## Calculated shear modulus, effective hole mass and bulk modulus of crystals of four elements

This table brings together the shear modulus, effective hole mass and bulk modulus of 15 crystals of four elements. The numbers come from calculations with PBEsol in VASP. Calculations like these don't tell us whether all of these crystals can actually be made, and some of them exist only on paper.

```
crystal              shear modulus (GPa)  hole mass (mₑ)  bulk modulus (GPa)
Hf2SiGeO8 (I-4)                      104            1.41                 246
HfTiSn2O8 (C2/m)                      98            1.69                 207
Lu2ScInN4 (I-4m2)                    130            0.34                 188
Al2AgAuO4 (P-6m2)                     68            0.43                 182
Sc2AlGaN4 (I-4)                       56            2.64                 167
Y2GaInO6 (R3)                         64            1.82                 162
Hf2NiPtGe2 (R3m)                      74            0.56                 157
Ba3Hf2PbO9 (P4/mmm)                   94            0.66                 155
RbScHf2O6 (P4/mmm)                    81            1.87                 150
Sc2SeSO (P6_3mc)                      46            0.42                  96
AlInAsP (Pmm2)                        35            0.18                  70
Y4MgZnS8 (F-43m)                      26            0.55                  69
AlGa3InAs5 (Imm2)                     38            0.07                  67
Al2Ga2SbAs3 (Cmm2)                    38            0.11                  65
NaGa2TlTe4 (I422)                     16            0.48                  27
```

Among these crystals, Hf2SiGeO8 has the highest bulk modulus, at 246 GPa, while NaGa2TlTe4 has the lowest bulk modulus, at 27 GPa. There is a general tendency for a higher bulk modulus to come with a higher shear modulus, with some exceptions. Compare RbScHf2O6 with Sc2AlGaN4: the shear modulus is higher for RbScHf2O6 (81 GPa against 56 GPa), while the bulk modulus is lower (150 GPa against 167 GPa).